**Calculated lattice parameters a for crystals of the ReO3 type**

The lattice parameters a of 6 crystals of the ReO3 type were computed in CP2K 2026.2 at the optB88-vdW level and are listed here. Of the quantities shown, the mean atomic mass is the one set by the formula alone.

\begin{tabular}{lrr}
\hline
crystal & a (Å) & mean atomic mass (u) \\
\hline
OsO3 & 3.75 & 59.6 \\
ReO3 & 3.76 & 58.6 \\
Cu3P & 4.43 & 55.4 \\
WS3 & 4.69 & 70.0 \\
Ag3P & 4.85 & 88.6 \\
Na3P & 5.50 & 25.0 \\
\hline
\end{tabular}

The lattice parameter a ranges from 3.75 Å for OsO3 to 5.50 Å for Na3P. Sorting by the lattice parameter a leaves the mean atomic mass without a clear pattern.